# On the minimum direct gap, ionisation energy and electron affinity of films that contain aluminium

The table lists minimum direct gap, ionisation energy and electron affinity for 10 films that contain aluminium, calculated with PBEsol in SIESTA. These calculations use structures relaxed with r2SCAN.

```
crystal,crystal structure,film,minimum direct gap (eV),ionisation energy (eV),electron affinity (eV)
Sc3Al2N5(100),C2/m,17.6 Å,0.9,3.812,3.0
Sc2AlIn3N6(010),C2/m,14.4 Å,0.4,3.682,3.2
Al4Sb3As(11-20),R3m,4.3 Å,1.7,5.183,3.5
AlGa2N3(100),Cmc2_1,9.5 Å,2.3,5.868,3.6
ScAl2GaO6(10-10),P-3m1,8.2 Å,2.5,6.222,3.7
Al2Ga3SbAs3N3(10-10),P31m,15.4 Å,0.4,4.316,4.1
AlBSbN(11-20),P3m1,6.8 Å,0.3,4.353,4.1
Al2In2P3N(11-20),P3m1,7.7 Å,1.2,5.332,4.1
InAlN2(11-20),R3m,5.0 Å,0.6,4.789,4.3
Ga3AlAs4(11-20),P3m1,6.0 Å,1.0,5.368,4.4
```

Crystals whose ionisation energy is higher tend to have a larger minimum direct gap as well. One case against the tendency is AlBSbN(11-20) versus Sc3Al2N5(100): ionisation energy 4.353 eV against 3.812 eV, but minimum direct gap 0.3 eV against 0.9 eV, so the minimum direct gap of AlBSbN(11-20) is smaller. In a further exception, the ionisation energy of Ga3AlAs4(11-20) is higher than that of Al4Sb3As(11-20), 5.368 eV against 5.183 eV, while its minimum direct gap is smaller, 1.0 eV against 1.7 eV. Crystals that contain nitrogen (7 in all) average 0.9 eV in minimum direct gap, against 1.7 eV for the remaining ones. The minimum direct gap spans from 0.3 eV for AlBSbN(11-20) to 2.5 eV for ScAl2GaO6(10-10).